This table collects our PET-OMAD-S results for the density, lattice parameter b and lattice parameter a of 8 crystals of space group Aem2 that contain arsenic. We run all calculations in UPET.

```
crystal     density (g/cm³)   b (Å)   a (Å)
CdPbAs2               6.600  8.7699  8.7285
CdSnAs2               5.627  8.6444  8.6216
Cd2SiSnAs4            5.380  8.4708  8.4588
CdGeAs2               5.521  8.4016  8.3662
CdSiAs2               5.033  8.2474  8.2816
AlIn3AsP3             4.538  8.2311  8.2476
ZnGeAs2               5.309  8.0269  7.9995
MgGa2SiAs4            4.413  7.9787  8.0274
```

ZnGeAs2 gives the smallest lattice parameter a we find in this table, 7.9995 Å, while CdPbAs2 gives the largest lattice parameter a, 8.7285 Å. In most cases, a larger lattice parameter b goes with a larger lattice parameter a. ZnGeAs2 and MgGa2SiAs4 go against this tendency. The lattice parameter b of ZnGeAs2 is larger (8.0269 Å against 7.9787 Å), yet its lattice parameter a is smaller (7.9995 Å against 8.0274 Å). Down the group, the lattice parameter a grows step by step: CdSiAs2 8.2816 Å, CdGeAs2 8.3662 Å, CdSnAs2 8.6216 Å, CdPbAs2 8.7285 Å. The results say nothing about whether all of these crystals can be made. Some of them exist only on paper.